This table contains calculated values of distance to the site's neighbours and change in volume per atom for 10 point defects in crystals that contain germanium. The calculations used PBE+D3(BJ) and were carried out in GPAW.

| crystal | crystal structure | defect | mean distance to neighbours (Å) | change in volume (%) |
|---|---|---|---|---|
| GePb3C2 | P3m1 | 25% B | 2.35 | 0.3 |
| Ge5Se3S7 | P3m1 | 14.3% Cl | 2.65 | 2.0 |
| GeSnS4 | P3m1 | 25% Cl | 2.68 | 6.4 |
| SiGe5N8 | Pm | 20% Al | 1.86 | 0.5 |
| Ge2CO2 | I-4m2 | N-doped, −0.5% biaxial strain in the (001) plane, cell of 25 atoms | 1.89 | -0.3 |
| GeSn3Se8 | P-3m1 | Ga-doped, cell of 36 atoms | 2.62 | -2.5 |
| GeP | C2/m | Al-doped, cell of 36 atoms | 2.40 | 0.1 |
| GeSnSe4 | P-3m1 | Ga-doped, cell of 24 atoms | 2.61 | -3.7 |
| Ge4SeS7 | P3m1 | 14.3% P | 2.53 | -0.5 |
| Si6GeC5 | Pmm2 | 10% B | 1.96 | 2.2 |

No clear relation between change in volume per atom and distance to the site's neighbours is seen in this table. The largest change in volume per atom in the table belongs to GeSnS4 with 25% Cl (6.4 %), the smallest to Ga-doped GeSnSe4 (-3.7 %).